# Debye temperature, elastic constant C33 and lattice parameter a across crystals of space group P4/nmm that contain antimony

We collect here the Debye temperature, elastic constant C33 and lattice parameter a of 10 crystals of space group P4/nmm that contain antimony. PET-OMAD-S calculations in UPET provide every value.

| crystal | elastic Debye temperature (K) | C33 (GPa) | a (Å) |
|---|---|---|---|
| CsCdSb | 142.00 | 25 | 4.89 |
| RbCdSb | 150.71 | 29 | 4.83 |
| NaCdSb | 169.18 | 46 | 4.60 |
| KCdSb | 170.66 | 34 | 4.75 |
| KZnSb | 193.61 | 34 | 4.58 |
| LaAuSb2 | 201.35 | 96 | 4.47 |
| KMgSb | 219.80 | 35 | 4.77 |
| YAgSb2 | 245.39 | 81 | 4.29 |
| CaZnSbF | 255.86 | 61 | 4.12 |
| Cu2Sb | 267.64 | 167 | 3.96 |

As a rule, the crystals with the higher elastic constant C33 show the smaller lattice parameter a. One exception involves LaAuSb2 and CaZnSbF. Although LaAuSb2 has the higher elastic constant C33, with 96 GPa against 61 GPa, its lattice parameter a of 4.47 Å is larger than that of CaZnSbF, 4.12 Å. The 4 crystals that contain cadmium have a mean lattice parameter a of 4.77 Å, the others one of 4.37 Å. Down one group of the periodic table, with only one element changing, the lattice parameter a rises at each step: NaCdSb 4.60 Å, KCdSb 4.75 Å, RbCdSb 4.83 Å, CsCdSb 4.89 Å.